**The formation energy, lattice parameter a and density of crystals of space group P31m that contain antimony**

Calculations with PET-OMAD-S in UPET 0.3.1 give the formation energy, lattice parameter a and density of 7 crystals of space group P31m that contain antimony, collected in the table.

| crystal | formation energy (eV/atom) | a (Å) | density (g/cm³) |
|---|---|---|---|
| Sr3Al6In2CdSb3 | -0.18 | 7.643 | 4.6 |
| Ca6Sb3Br2Cl | -1.45 | 7.937 | 3.3 |
| B6SbP2N3 | 0.01 | 5.118 | 4.2 |
| Sr3Al6InCd2Sb3 | -0.17 | 7.579 | 4.6 |
| Sr3Zn6Sb5As | -0.50 | 7.659 | 5.8 |
| Al5InSb6 | -0.11 | 7.582 | 4.5 |
| Al2Ga3InSb6 | -0.10 | 7.556 | 5.2 |

At the extremes of lattice parameter a lie Ca6Sb3Br2Cl, with 7.937 Å, and B6SbP2N3, with 5.118 Å. In most cases, the formation energy is lower where the lattice parameter a is larger. Al5InSb6 departs from this trend: its lattice parameter a of 7.582 Å exceeds the 7.579 Å of Sr3Al6InCd2Sb3, yet its formation energy of -0.11 eV/atom is higher than the -0.17 eV/atom of Sr3Al6InCd2Sb3.